We calculated the densities of states near the Fermi level of 6 crystals of space group I-4m2 that contain boron. The method was r2SCAN, and the program was VASP 6.6.1. The geometries used here come from an earlier relaxation with PBE. The column for mean atomic mass needs no calculation. The formula of each crystal determines it.

```
crystal  mean atomic mass (u)  DOS within 0.2 eV of the Fermi level (states/eV per atom)
MnCoB2                  33.87                                                      0.468
FeCoB2                  34.10                                                      0.310
CoNiB2                  34.81                                                      0.312
CoPdB2                  46.74                                                      0.281
ScBSe3                  58.54                                                      0.205
CoPtB2                  68.91                                                      0.263
```

Of all crystals listed, MnCoB2 has the highest density of states near the Fermi level (0.468 states/eV per atom). ScBSe3 has the lowest density of states near the Fermi level (0.205 states/eV per atom). The density of states near the Fermi level generally decreases with increasing mean atomic mass. This holds for most, though not necessarily all, of the crystals. An example against the trend is CoNiB2. Its mean atomic mass of 34.81 u exceeds the 34.10 u of FeCoB2. Its density of states near the Fermi level of 0.312 states/eV per atom is nonetheless higher than that of FeCoB2, which is 0.310 states/eV per atom.